Calculated lattice parameter c and mean nearest-neighbour distance of crystals of space group P4/mmm that contain fluorine

The table below lists the lattice parameter c and mean nearest-neighbour distance of 8 crystals of space group P4/mmm that contain fluorine, as calculated with SCAN in VASP 6.6.1.

```
crystal  c (Å)  mean nearest-neighbour distance (Å)
NbTeF2   5.394                                2.215
NbSeF2   4.956                                2.160
NbSF2    4.703                                2.128
InH2F    4.276                                1.937
ScH2F    4.016                                1.952
GaH2F    3.902                                1.756
NbOF2    3.875                                1.998
AlH2F    3.624                                1.709
```

Crystals with a larger lattice parameter c tend, on the whole, to have a larger mean nearest-neighbour distance as well. InH2F departs from this trend. Its lattice parameter c is larger than that of NbOF2 (4.276 Å against 3.875 Å), yet its mean nearest-neighbour distance is smaller (1.937 Å against 1.998 Å). A mean lattice parameter c of 4.732 Å is found for the 4 crystals that contain niobium, as against 3.954 Å for the rest of the table.